We collect here the distance to the site's neighbours, substitution energy, change in volume per atom and density of states near the Fermi level of 10 aluminium-doped crystals that contain tin. PBEsol calculations in the unnamed plane-wave code provide every value.

```
crystal     crystal structure                      defect  mean distance to neighbours (Å)  substitution energy (eV)  change in volume (%)  DOS within 0.4 eV of the Fermi level (states/eV per atom)
TaSn2                  I4/mcm  Al-doped, cell of 24 atoms                             3.33                      0.43                   0.2                                                      0.527
La3Co4Sn13              Pm-3n  Al-doped, cell of 40 atoms                             3.20                      0.42                  -0.6                                                      0.416
CoSn2                  I4/mcm  Al-doped, cell of 24 atoms                             3.07                     -0.26                  -1.5                                                      0.549
ThCoSn                  P-62m  Al-doped, cell of 27 atoms                             2.99                      0.10                  -1.0                                                      0.522
GeSn2Te4                  P-1  Al-doped, cell of 35 atoms                             2.86                     -0.26                  -1.0                                                      0.369
ScAgSn                  P-62m  Al-doped, cell of 27 atoms                             2.75                      0.13                  -1.4                                                      0.347
CuSn                NiAs type  Al-doped, cell of 32 atoms                             2.61                      0.08                  -1.3                                                      0.291
Si5Sn                   P-3m1  Al-doped, cell of 36 atoms                             2.53                      0.39                   0.3                                                      0.115
Si3Sn                      Cm  Al-doped, cell of 24 atoms                             2.51                      0.40                   0.5                                                      0.160
Ge9Sn                     R3m  Al-doped, cell of 40 atoms                             2.45                     -0.17                  -1.3                                                      0.089
```

The table shows a tendency for the change in volume per atom to increase along with the substitution energy. Compare Al-doped ScAgSn with Al-doped GeSn2Te4: the substitution energy of Al-doped ScAgSn, 0.13 eV, exceeds that of Al-doped GeSn2Te4, -0.26 eV, yet the change in volume per atom of Al-doped ScAgSn, -1.4 %, is smaller than the -1.0 % of Al-doped GeSn2Te4. Another pair runs against the tendency. Although Al-doped TaSn2 shows the higher substitution energy (0.43 eV, compared with 0.40 eV for Al-doped Si3Sn), its change in volume per atom of 0.2 % is smaller than that of Al-doped Si3Sn (0.5 %). Each defect is neutral, and its energy counts atoms as exchanged with the pure elements.